### Single layers: ionisation energy, electron affinity and band gap

For 6 single layers, the table gives the ionisation energy, electron affinity and band gap as calculated with RPBE in GPAW. rev-vdW-DF2 supplies the relaxed structures on which these calculations rest.

```
crystal  ionisation energy (eV)  electron affinity (eV)  band gap (eV)
MoO3                      8.131                     6.7          1.475
WS2                       5.581                     3.6          1.941
AsN                       4.995                     3.1          1.911
MoTe2                     4.758                     3.7          1.094
WMoTe4                    4.661                     3.6          1.109
PbO                       4.243                     1.5          2.756
```

The electron affinity is largest for MoO3 and smallest for PbO: 6.7 eV against 1.5 eV. Crystals with a larger band gap mostly have a smaller electron affinity. MoO3 and MoTe2 break the tendency. The band gap is larger for MoO3 (1.475 eV, against 1.094 eV), while the electron affinity is larger for MoO3 (6.7 eV, against 3.7 eV).